Crystals of space group P3m1: elastic constant C13, elastic constant C12, elastic constant C33 and Young's modulus

Listed below are 11 crystals of space group P3m1 together with their elastic constant C13, elastic constant C12, elastic constant C33 and Young's modulus, as calculated in UPET at the PET-MAD-S 1.6 level.

```
crystal     C13 (GPa)  C12 (GPa)  C33 (GPa)  Young's modulus (GPa)
Nb4CN3            203        196      324.5                     62
Ta2W2MoN5         172        188      564.3                    315
TiNbCN            154         89      575.7                    339
HfWC              148        125      432.0                    287
Al3AsN2           101         75      289.8                    156
Al2InPN2           78         70      280.1                    157
GaB2P3             56         50      324.8                    232
InCuSeS            39         52      116.7                     51
Zn6TeSe3S2         35         45      122.7                     76
Al2InAs3           34         41      126.2                     86
GaAlSb2            22         35      109.3                     74
```

As a general trend, a crystal with a higher elastic constant C33 tends to have a higher Young's modulus too. The trend does not hold for Nb4CN3 and Al2InAs3. Although the elastic constant C33 of Nb4CN3 is higher (324.5 GPa against 126.2 GPa), its Young's modulus of 62 GPa is lower than the 86 GPa of Al2InAs3. For the Young's modulus, the extremes are TiNbCN (339 GPa) and InCuSeS (51 GPa), the former being the highest and the latter the lowest. These results do not tell us which of the crystals can be made. Some of them exist only on paper.